The table below lists the electron affinity, ionisation energy and minimum direct gap of 6 sheets that contain sulfur, calculated with optB88-vdW in Quantum ESPRESSO. Structural relaxation was carried out separately, using PBE+D3(BJ), before the properties were calculated.

\begin{tabular}{lrrrr}
\hline
crystal & form & electron affinity (eV) & ionisation energy (eV) & minimum direct gap (eV) \\
\hline
WMoSe2S2 & single layer & 4.00 & 5.7 & 1.72 \\
WS2 & parallel, S over S & 4.13 & 5.8 & 1.91 \\
MoS2 & single layer & 4.41 & 6.2 & 1.78 \\
HfS2 & single layer & 5.32 & 6.6 & 2.09 \\
Sb2S3 & 3 layers & 5.34 & 5.8 & 0.43 \\
SnS2 & parallel, S over a deeper S & 5.50 & 6.9 & 1.65 \\
\hline
\end{tabular}

Sorting the table by ionisation energy shows the electron affinity generally increasing as well, with some exceptions. For MoS2 and Sb2S3 the pattern is reversed: MoS2 has the higher ionisation energy (6.2 eV vs 5.8 eV) but the smaller electron affinity (4.41 eV vs 5.34 eV). SnS2 tops the table for ionisation energy with 6.9 eV, while WMoSe2S2 comes last with 5.7 eV.